## The substitution energy and gap between filled and empty levels of point defects in crystals that contain tellurium from calculations

Below, the table shows the substitution energy and gap between filled and empty levels of 8 point defects in crystals that contain tellurium, as we calculate them with r2SCAN in VASP 6.6.1.

\begin{tabular}{lrrrr}
\hline
crystal & crystal structure & defect & substitution energy (eV) & gap between filled and empty levels (eV) \\
\hline
CdCu2GeTe4 & I-42m & As-doped, cell of 32 atoms & 0.624 & 0.000 \\
GeSnTeS & R3m & Sb-doped, cell of 28 atoms & 0.744 & 0.000 \\
ZnHg2Te3 & Cm & Sb-doped, cell of 24 atoms & 1.146 & 0.000 \\
Sc2Ge2Te4Se & Cm & Pb-doped, cell of 36 atoms & 2.714 & 0.000 \\
Cu2HgSiTe4 & I-42m & Se-doped, cell of 32 atoms & -0.289 & 0.238 \\
CdHg2Te3 & C2 & Mg-doped, cell of 24 atoms & -1.403 & 0.982 \\
AlAgTe2 & I-42d & In-doped, cell of 40 atoms & 0.287 & 1.511 \\
Mg2InAgTe4 & I-42m & Ga-doped, cell of 32 atoms & 0.215 & 1.640 \\
\hline
\end{tabular}

The 3 crystals that contain germanium have a mean gap between filled and empty levels of 0.000 eV, while the others average 0.874 eV. As a rule, the table shows a smaller gap between filled and empty levels for crystals whose substitution energy is higher. The trend breaks for In-doped AlAgTe2 and Se-doped Cu2HgSiTe4. Although the substitution energy of In-doped AlAgTe2 is higher (0.287 eV, compared with -0.289 eV for Se-doped Cu2HgSiTe4), the gap between filled and empty levels of In-doped AlAgTe2 is larger (1.511 eV, compared with 0.238 eV). Likewise, Ga-doped Mg2InAgTe4 does not follow the tendency when we compare it with Mg-doped CdHg2Te3. Its substitution energy is higher, 0.215 eV against -1.403 eV, but its gap between filled and empty levels is larger, 1.640 eV against 0.982 eV. I treat the defects as neutral and give their energies for atoms exchanged with the pure elements.